Computed substitution energy, change in volume per atom and distance to the site's neighbours for point defects in crystals that contain oxygen

The table lists the substitution energy, change in volume per atom and distance to the site's neighbours of 9 point defects in crystals that contain oxygen. All values were calculated with SevenNet-l3i5 in SevenNet.

| crystal | crystal structure | defect | substitution energy (eV) | change in volume (%) | mean distance to neighbours (Å) |
|---|---|---|---|---|---|
| TiSiO4 | C2 | Al-doped, cell of 36 atoms | 1.308 | 1.694 | 1.75 |
| MgZnO2 | R-3m | Cl-doped, cell of 28 atoms | 4.045 | 5.500 | 2.40 |
| ThO2 | I4/mmm | N-doped, −2% biaxial strain in the (001) plane, cell of 24 atoms | 5.416 | 0.400 | 2.40 |
| GeSnO4 | Cmmm | Cl-doped, cell of 24 atoms | 2.779 | 7.247 | 2.41 |
| SrTiO3 | cubic perovskite | F-doped, cell of 40 atoms | −0.682 | 0.553 | 2.09 |
| PtRuO4 | Cmmm | Cl-doped, cell of 24 atoms | 2.497 | 3.567 | 2.23 |
| MgZn3O4 | Cm | F-doped, −2.4% biaxial strain in the (11-20) plane, cell of 32 atoms | −0.043 | 1.003 | 2.15 |
| MgZnGe2O6 | R3 | Li-doped, cell of 40 atoms | 2.716 | 0.378 | 2.19 |
| SnSiO4 | Cmmm | Cl-doped, cell of 24 atoms | 4.973 | 6.617 | 2.17 |

The distance to the site's neighbours ranges from 1.75 Å for Al-doped TiSiO4 to 2.41 Å for Cl-doped GeSnO4. The distance to the site's neighbours and the substitution energy tend to rise together. The tendency does not hold for Cl-doped GeSnO4 and Cl-doped SnSiO4. Although the distance to the site's neighbours of Cl-doped GeSnO4 is larger (2.41 Å against 2.17 Å), its substitution energy is lower (2.779 eV against 4.973 eV).

Defect energies are given for neutral defects, with atoms exchanged with the pure elements.